The table lists the density of states near the Fermi level, work function and net spin moment per atom of 14 films that contain iron. All values were calculated with PBE in GPAW. Before these calculations, all structures were relaxed with PBEsol.

| crystal | crystal structure | film | DOS within 0.2 eV of the Fermi level (states/eV per atom) | work function (eV) | net moment per atom (μB) |
|---|---|---|---|---|---|
| FeCo4(001) | C2/m | 5.3 Å | 1.151 | 3.5 | 1.91 |
| Fe3Ni2(001) | – | 13 Å, Ni at the surface | 0.921 | 4.5 | 1.82 |
| FeNi(101) | P4/mmm | 12.1 Å | 0.790 | 5.0 | 1.64 |
| FeB(001) | Pnma | 5.9 Å | 0.590 | 4.7 | 0.87 |
| Fe3Co(010) | Cmmm | 7.9 Å | 0.965 | 4.1 | 2.35 |
| Ga2Fe3B10(010) | – | 8 Å, Ga at the surface | 0.238 | 4.5 | 0.09 |
| FeCo(010) | Cmmm | 8.0 Å | 1.054 | 4.0 | 2.22 |
| FePd(11-20) | R-3m | 8.0 Å | 0.829 | 4.5 | 1.64 |
| InFeCo2(110) | Heusler | 8.3 Å | 0.880 | 4.4 | 1.30 |
| MnGaFeBi(100) | Pmn2_1 | 8.2 Å | 0.651 | 4.2 | 1.31 |
| FeF2(001) | rutile | 7.1 Å | 0.351 | 3.3 | 1.33 |
| Fe3Pt(111) | – | 8 Å, Pt at the surface | 1.204 | 4.9 | 2.14 |
| FePt(110) | P4/mmm | 9.5 Å | 0.895 | 4.9 | 1.70 |
| FeCo2Ge(110) | Heusler | 8.0 Å | 0.565 | 4.7 | 1.30 |

At the two ends of the range of net spin moment per atom stood Fe3Co(010) with 2.35 μB and Ga2Fe3B10(010) with 0.09 μB. A higher density of states near the Fermi level tended to go with a larger net spin moment per atom in this table. InFeCo2(110) and FeF2(001) did not fit this. The density of states near the Fermi level of InFeCo2(110) was higher (0.880 states/eV per atom against 0.351 states/eV per atom), but its net spin moment per atom, 1.30 μB, was smaller than the 1.33 μB of FeF2(001). Another exception was found for FeCo4(001), which had a higher density of states near the Fermi level than Fe3Co(010) (1.151 states/eV per atom and 0.965 states/eV per atom) but a net spin moment per atom that was smaller (1.91 μB and 2.35 μB).